Crystals of three elements: band gap and net spin moment per atom

In this section we compare 11 crystals of three elements. With LDA+U in GPAW, we calculate their band gap and net spin moment per atom, which the table lists. The calculations use crystal structures that we relax beforehand with PBE. We obtain the mean atomic mass from the formula, not from the calculations.

\begin{tabular}{lrrrr}
\hline
crystal & structure & band gap (eV) & mean atomic mass (u) & net moment per atom (μB) \\
\hline
Ni2CuO3 & I4/mmm & 0.00 & 38 & 0.6 \\
Li3CuF6 & Pna2\_1 & 1.71 & 20 & 0.2 \\
TiVO4 & Pmc2\_1 & 1.12 & 27 & 0.2 \\
Al2FeF9 & P-3m1 & 3.22 & 23 & 0.4 \\
CdFeO2 & Pmmm & 0.00 & 50 & 0.0 \\
RuBiO3 & R3m & 0.00 & 72 & 0.0 \\
Li3CuF6 & R-3 & 1.62 & 20 & 0.2 \\
MgFeO2 & R-3m & 1.53 & 28 & 1.0 \\
Mn3TeO6 & R-3 & 0.40 & 39 & 1.5 \\
TiVO4 & P-42\_1m & 1.05 & 27 & 0.2 \\
Ga2FeF9 & P-3m1 & 3.29 & 31 & 0.4 \\
\hline
\end{tabular}

The 7 crystals that contain oxygen have a mean band gap of 0.59 eV, while the others average 2.46 eV. Most crystals follow one pattern here: the higher the mean atomic mass, the smaller the band gap. Ga2FeF9 does not follow this trend. Its mean atomic mass is higher than that of Li3CuF6 (R-3) (31 u against 20 u), but its band gap is larger (3.29 eV against 1.62 eV).